### Table of band gaps for crystals that contain indium

For 9 crystals that contain indium, the table gives the band gaps as calculated with r2SCAN in VASP. The crystal structures used here are relaxed beforehand with PBE. We take the mean atomic mass from the formula, not from the calculations.

| crystal | structure | band gap (eV) | mean atomic mass (u) |
|---|---|---|---|
| CsTi2InO6 | P4/mmm | 1.5 | 43.9 |
| AlGaIn2N4 | Cm | 1.1 | 47.8 |
| LiInSe2 | R3m | 0.5 | 69.9 |
| InCu4Ge | P-6m2 | 0.0 | 73.6 |
| Al2Ga3In3As8 | P3m1 | 0.2 | 75.4 |
| In5As2P3 | R3m | 0.4 | 81.7 |
| InBiO2 | P6_3/mmc | 0.0 | 88.9 |
| CaZrIn10Rh2 | Pmmm | 0.0 | 106.1 |
| In3Pd3Sn2 | R3m | 0.0 | 112.6 |

In most cases, a higher mean atomic mass goes together with a smaller band gap. One departure is seen for In5As2P3, whose mean atomic mass of 81.7 u is higher than the 73.6 u of InCu4Ge, while its band gap of 0.4 eV is larger than the 0.0 eV of InCu4Ge.